The table lists the Fermi velocity, degree of spin polarisation near the Fermi level and maximum atomic spin moment of 7 crystals that contain cobalt, calculated with MS-B86bl in VASP. Unlike the other columns, the mean atomic mass is derived from the formula rather than calculated.

```
crystal,mean Fermi velocity (×10⁵ m/s),degree of spin polarisation (%),max. spin moment of an atom (μB),mean atomic mass (u)
CoSi (CsCl type),2.743,65.11,0.916,44
ZrCo (CsCl type),5.264,53.22,1.395,75
VCo (CsCl type),3.038,62.52,1.413,55
AlCoNiIr (Pmmm),3.625,16.64,1.634,84
Co3Pt (Cu3Au type),4.230,62.09,1.992,93
MnCo (CsCl type),3.720,81.92,2.989,57
MnCo2Pb (Heusler),4.195,4.78,3.498,95
```

Of the crystals in the table, ZrCo has the highest Fermi velocity (5.264 ×10⁵ m/s) and CoSi the lowest Fermi velocity (2.743 ×10⁵ m/s). Where the Fermi velocity is higher, the mean atomic mass is usually higher too. The trend does not hold for ZrCo and MnCo2Pb. Although the Fermi velocity of ZrCo is higher (5.264 ×10⁵ m/s compared with 4.195 ×10⁵ m/s), its mean atomic mass is lower, at 75 u against 95 u.